**Calculated band gaps of crystals that contain caesium**

For 15 crystals that contain caesium, the band gaps were calculated with PBEsol, using Quantum ESPRESSO 7.5. The results are given in the following table. The calculations used structures that had previously been relaxed with PBE. Values of the mean atomic mass were taken from the chemical formula and did not come from the calculations.

```
crystal	band gap (eV)	mean atomic mass (u)
Cs2Li2SiO4 (P-1)	3.69	41.3
Cs2CuF6 (Fm-3m)	0.00	49.3
CsCuCl3 (P6_3/mmc)	0.00	60.6
Cs2LaTa2O8 (P4/mmm)	0.00	68.8
Cs3RbCl4 (P4/mmm)	4.73	78.2
Cs3RbCl4 (Cmmm)	4.75	78.2
Cs2PdC2 (P-3m1)	1.69	79.3
CsSrBr3 (Pnma)	4.35	92.0
CsGeI2Cl (Pmmm)	1.76	99.0
Cs4Sb3P3 (Cm)	0.47	99.0
CsRb (CsCl type)	0.00	109.2
Cs2Au2I3Cl3 (Fmm2)	0.62	114.7
Cs2Pb2I3Cl3 (P-4m2)	1.80	116.7
CsPbI2Cl (Pmmm)	2.30	125.9
CsSnPbI5 (Fmmm)	1.70	136.7
```

No clear relation between the band gap and the mean atomic mass was evident in this table. With values of band gap of 1.69 eV and 1.70 eV, Cs2PdC2 and CsSnPbI5 were almost alike in this respect, yet their mean atomic mass was clearly different: 79.3 u for Cs2PdC2 and 136.7 u for CsSnPbI5.

With PBEsol, computed band gaps typically fall below the measured values.